### Results for selenium-doped crystals that contain nitrogen: distance to the site's neighbours and change in volume per atom

Using GPAW at the PBEsol level, we calculated the distance to the site's neighbours and change in volume per atom of 6 selenium-doped crystals that contain nitrogen. The results are tabulated below.

| crystal | crystal structure | defect | mean distance to neighbours (Å) | change in volume (%) |
|---|---|---|---|---|
| CuCSN | P6_3mc | Se-doped, cell of 32 atoms | 1.71 | 1.8 |
| B2PN | R3m | Se-doped, cell of 28 atoms | 1.98 | 1.2 |
| Si3N4 | I-43d | Se-doped, cell of 28 atoms | 2.25 | 5.9 |
| Si2GeN4 | Pm | Se-doped, cell of 28 atoms | 2.29 | 5.2 |
| Ge3N4 | Fd-3m | Se-doped, cell of 28 atoms | 2.39 | 6.1 |
| Al2PN | R3m | Se-doped, cell of 28 atoms | 2.40 | 0.6 |

In this table, the change in volume per atom and the distance to the site's neighbours show no clear relationship. At 2.40 Å, the distance to the site's neighbours of Se-doped Al2PN is the largest in the set. At the other end, Se-doped CuCSN has a distance to the site's neighbours of 1.71 Å.